Crystals of space group P2_12_12_1: lattice parameter a, band gap and lattice parameter b

Below are calculated lattice parameter a, band gap and lattice parameter b for 8 crystals of space group P2_12_12_1. Method: PBE, program: VASP 6.6.1. The mean atomic mass column isn't a calculated result. It follows directly from the formula.

```
crystal  mean atomic mass (u)  a (Å)  band gap (eV)  b (Å)
TeO2                    53.20  4.476          2.893   5.11
AlH3O3                  11.14  5.116          5.729   5.16
Rb2SnO2                 64.33  5.897          2.225   7.65
PdPBr                   72.43  5.767          0.149   6.72
Cu3BiS3                 70.83  6.888          0.651   7.72
Ag2Se                   98.24  4.528          0.000   7.08
AlH3Se3                 38.13  6.978          1.650   6.98
PdAsBr                  87.08  6.067          0.000   6.37
```

For the 3 crystals that contain oxygen, the band gap averages 3.616 eV. The others average 0.490 eV. There is a rough inverse trend. A higher mean atomic mass usually comes with a smaller band gap. TeO2 and AlH3Se3 go against this. TeO2 has the higher mean atomic mass of the two (53.20 u against 38.13 u), yet its band gap is larger: 2.893 eV against 1.650 eV.